## A comparison of density and lattice parameter a across crystals of space group P3m1 that contain antimony

This table collects calculated density and lattice parameter a for 9 crystals of space group P3m1 that contain antimony. The calculations were carried out in SIESTA with PBE+D3. The mean atomic mass is fixed by the formula, so it is not one of the calculated results.

| crystal | mean atomic mass (u) | density (g/cm³) | a (Å) |
|---|---|---|---|
| Al2SbAs | 63 | 3.90 | 4.2143 |
| AlGaSbP | 62 | 4.14 | 4.1191 |
| AlGaSbAs | 73 | 4.58 | 4.2057 |
| AlGa3Sb4 | 90 | 5.02 | 4.3776 |
| AlIn2Sb3 | 104 | 5.08 | 4.5745 |
| AlGa2InSb4 | 96 | 5.10 | 4.4421 |
| Ga2InSb2P | 88 | 5.12 | 4.3304 |
| Ga4In2Sb4AsP | 92 | 5.24 | 4.3523 |
| Ga2InSb2As | 95 | 5.35 | 4.3795 |

On the whole, crystals with a larger lattice parameter a also have a higher mean atomic mass, although the pattern is not perfect. Al2SbAs and AlGaSbAs are a case where the tendency fails, since Al2SbAs has the larger lattice parameter a (4.2143 Å compared with 4.2057 Å) but a mean atomic mass that is lower (63 u compared with 73 u). Taking the 5 crystals that contain indium on their own gives a mean lattice parameter a of 4.4158 Å, while the rest of the table averages 4.2292 Å.